Using PBEsol in VASP, band gap, formation energy, effective hole mass and volume per atom were calculated for 10 crystals that contain oxygen, and the table gives the results.

| crystal | band gap (eV) | formation energy (eV/atom) | hole mass (mₑ) | volume per atom (Å³) |
|---|---|---|---|---|
| BiSbO4 (P2_1/c) | 1.44 | -1.360 | 1.2 | 14.757 |
| ZrTiGe2O6 (P4mm) | 1.49 | -2.308 | 0.6 | 13.017 |
| Cs3RbO2 (R-3m) | 0.70 | -1.062 | 2.1 | 33.294 |
| TaSbO5 (Pmc2_1) | 0.18 | -2.100 | 2.0 | 13.797 |
| Li2TaVO6 (R3) | 2.41 | -2.563 | 1.8 | 9.923 |
| ZrHf2GeO8 (Cmmm) | 2.42 | -3.085 | 2.0 | 11.695 |
| TiSn3O6 (P4/mmm) | 1.24 | -1.829 | 0.4 | 12.644 |
| NaLaZr2O6 (Cm) | 3.39 | -3.258 | 1.5 | 13.899 |
| Mg2Cd2SiGeO8 (Imm2) | 1.71 | -2.073 | 1.0 | 11.043 |
| LaAlPbO4 (I4mm) | 2.33 | -2.687 | 0.6 | 12.771 |

A tendency is clear: where the band gap is larger, the formation energy is mostly lower. Compare BiSbO4 with TaSbO5: BiSbO4 has the larger band gap, 1.44 eV against 0.18 eV, and still its formation energy (-1.360 eV/atom) is higher than that of TaSbO5 (-2.100 eV/atom).

The band gap is largest for NaLaZr2O6 (3.39 eV) and smallest for TaSbO5 (0.18 eV). On average, the band gap is 2.43 eV for the 3 crystals that contain zirconium and 1.43 eV for the others.